Table of maximum atomic spin moment, ionisation energy and electron affinity for films that contain oxygen

All 7 films that contain oxygen in the table were calculated in VASP with PBE, and the maximum atomic spin moment, ionisation energy and electron affinity given are the resulting values.

\begin{tabular}{lrrrrr}
\hline
crystal & crystal structure & film & max. spin moment of an atom (μB) & ionisation energy (eV) & electron affinity (eV) \\
\hline
TiNiO3(0001) & R-3 & 4.6 Å & 1.53 & 2.296 & 2.234 \\
YTiO3(100) & Pnma & 5.7 Å & 0.61 & 3.324 & 3.067 \\
HfVO4(010) & Pc & 9.9 Å & 1.06 & 4.688 & 4.527 \\
La2NiSnO6(010) & P2\_1/c & 11.6 Å & 1.55 & 4.900 & 4.081 \\
GdH3O3(0001) & P6\_3/m & 3.6 Å & 6.78 & 5.451 & 1.560 \\
NiAs2O6(11-20) & P-31m & 4.9 Å & 1.55 & 7.122 & 6.334 \\
GdVO4(110) & I4\_1/amd & 5.1 Å & 6.77 & 7.408 & 4.469 \\
\hline
\end{tabular}

- GdH3O3(0001) has the largest maximum atomic spin moment in the table, at 6.78 μB, while YTiO3(100) has the smallest maximum atomic spin moment, at 0.61 μB.
- A larger maximum atomic spin moment tends to go with a higher ionisation energy, although not in every case.
- This does not hold for TiNiO3(0001) and YTiO3(100). The maximum atomic spin moment of TiNiO3(0001) is larger (1.53 μB against 0.61 μB), but its ionisation energy of 2.296 eV is lower than the 3.324 eV of YTiO3(100).
- The maximum atomic spin moment of TiNiO3(0001) and of NiAs2O6(11-20) is nearly identical, at 1.53 μB and 1.55 μB, yet the ionisation energy is 2.296 eV for TiNiO3(0001) and 7.122 eV for NiAs2O6(11-20).
- Averaged over the 3 entries that contain nickel, the maximum atomic spin moment comes to 1.54 μB, against 3.81 μB for the remaining crystals.